**Computed values of band gaps across crystals that contain mercury**

For 10 crystals that contain mercury, the band gaps were calculated with HSEsol using VASP 6.6.1. The results are collected in the following table. All calculations were performed on structures that had been relaxed beforehand with PBEsol. Unlike the other columns, the mean atomic mass is derived from the formula alone and was not calculated.

```
crystal              mean atomic mass (u)  band gap (eV)
CaHgAs (P6_3/mmc)                  105.20            0.0
Hg6Se5S (P3m1)                     135.87            0.0
HgPbTe2 (R-3m)                     165.75            0.0
Cu2HgSnTe4 (Fmm2)                  119.60            0.3
HgZnTe2 (P3m1)                     130.29            0.7
Cd2HgSeS2 (P3m1)                    94.75            0.8
HgSe (P3_121)                      139.78            1.0
ZnHgS2 (P3m1)                       82.52            1.4
CsRbMnHgF6 (P4/nmm)                 58.79            1.8
HgF2 (fluorite)                     79.53            2.7
```

Across the table, the mean atomic mass tends to decrease as the band gap increases, though not in every case. Not every pair follows the trend, however. HgSe has a larger band gap than CaHgAs, with 1.0 eV compared with 0.0 eV, but its mean atomic mass of 139.78 u is higher than the 105.20 u of CaHgAs. Averaged over the 3 crystals that contain tellurium, the band gap is 0.3 eV. For the others, the average is 1.1 eV.